Calculated minimum direct gap and electron affinity of films with (0001) faces

The table covers 9 films with (0001) faces. Its columns give the minimum direct gap and electron affinity. Every value comes from a calculation with PBE in VASP 6.6.1.

```
crystal         crystal structure                     film  minimum direct gap (eV)  electron affinity (eV)
La2Cl3F3(0001)                  –    9 Å, F at the surface                      4.2                    2.66
MgGeO3(0001)                  R-3                   18.6 Å                      3.7                    2.18
AlN(0001)                P6_3/mmc                   14.6 Å                      3.3                    1.98
MgSnO3(0001)                  R-3                    4.8 Å                      3.1                    2.61
Si(0001)                 P6_3/mmc         12.7 Å, H-capped                      1.3                    3.82
Al2Rh4S9(0001)                  –   8 Å, Al at the surface                      1.2                    5.22
Ge3N4(0001)                     –    8 Å, N at the surface                      0.7                    5.24
Sn(0001)                 P6_3/mmc          3.8 Å, H-capped                      0.5                    4.53
SrCdPbP2(0001)                  –  15 Å, Pb at the surface                      0.4                    3.10
```

The minimum direct gap tends to fall as the electron affinity rises. It is mostly smaller where the electron affinity is larger. Check Al2Rh4S9(0001) and SrCdPbP2(0001) for yourself. Al2Rh4S9(0001) has the larger electron affinity (5.22 eV, against 3.10 eV for SrCdPbP2(0001)), yet its minimum direct gap (1.2 eV) is larger than that of SrCdPbP2(0001) (0.4 eV).

The tendency fails for La2Cl3F3(0001) and AlN(0001) too. With 2.66 eV against 1.98 eV, La2Cl3F3(0001) has the larger electron affinity. Its minimum direct gap, 4.2 eV, is larger than the 3.3 eV found for AlN(0001). In electron affinity, Ge3N4(0001) leads the table with 5.24 eV. AlN(0001) comes last with 1.98 eV.